# Band gaps across a set of crystals of space group P3m1 that contain sulfur

For 14 crystals of space group P3m1 that contain sulfur I calculated the band gaps with HSE06, using VASP. The results are in the table. The structures were not relaxed in these runs, as that had already been done with r2SCAN. The mean atomic mass was not a result of the calculations but followed from the formula.

```
crystal      band gap (eV)  mean atomic mass (u)
MgZn3S4               3.52                    44
Zn2BeSeS2             3.16                    47
MgZn3SeS3             2.81                    49
Zn3CdSe2S2            2.42                    66
Zn2CdSeS2             2.30                    64
Mg2Cd4Se3S3           2.01                    69
Zn3Te2S               1.36                    81
Zn3Pb3Te5S            1.35                   124
Zn6TeSeS4             1.24                    61
Mg2Zn2TeS3            1.14                    50
Cd6Te3Se2S            0.97                   104
Cd3HgTe2S2            0.51                   107
Sn3TeSeS              0.37                    99
Cd3SiS                0.00                    79
```

There was a general tendency for a higher mean atomic mass to go with a smaller band gap. This did not hold for Zn3Pb3Te5S compared with Cd3SiS. With a higher mean atomic mass of 124 u against 79 u, Zn3Pb3Te5S still had a larger band gap, 1.35 eV against 0.00 eV. The comparison of Mg2Cd4Se3S3 with Mg2Zn2TeS3 was one more case that did not follow the trend. The mean atomic mass was higher for Mg2Cd4Se3S3, at 69 u compared with 50 u for Mg2Zn2TeS3, yet the band gap of Mg2Cd4Se3S3 was larger, at 2.01 eV compared with 1.14 eV. For the 9 crystals that contain zinc, the band gap averaged 2.14 eV, compared with 0.77 eV for the remaining ones.